**Crystals of space group P-3m1 that contain selenium: elastic constant C33, Poisson's ratio and bulk modulus**

The table lists the elastic constant C33, Poisson's ratio and bulk modulus of 14 crystals of space group P-3m1 that contain selenium, calculated with PBE+D3(BJ) in VASP.

| crystal | C33 (GPa) | Poisson's ratio | bulk modulus (GPa) |
|---|---|---|---|
| Re2Se3S | 66 | 0.197 | 44 |
| ZrTiSe4 | 58 | 0.209 | 39 |
| TiSnSe4 | 40 | 0.260 | 38 |
| GeSeS | 33 | 0.275 | 39 |
| HfSnSe4 | 39 | 0.239 | 35 |
| In2Se2S | 35 | 0.304 | 34 |
| ReTeSe | 66 | 0.283 | 43 |
| HfSeS | 45 | 0.209 | 38 |
| Zr3HfSe8 | 46 | 0.198 | 36 |
| SnSeS | 30 | 0.245 | 35 |
| Ga2SeS | 39 | 0.244 | 33 |
| PtSeS | 50 | 0.213 | 66 |
| Hf2TeSe3 | 43 | 0.198 | 33 |
| Mo2Se3S | 66 | 0.204 | 57 |

Crystals with a higher bulk modulus mostly have a higher elastic constant C33. The tendency does not hold for GeSeS against Hf2TeSe3. With a bulk modulus of 39 GPa against 33 GPa, GeSeS still has an elastic constant C33 of 33 GPa, which is lower than the 43 GPa of Hf2TeSe3. Compare SnSeS with Ga2SeS as well. The bulk modulus of SnSeS is higher (35 GPa versus 33 GPa), while its elastic constant C33 is lower (30 GPa versus 39 GPa), which is another exception.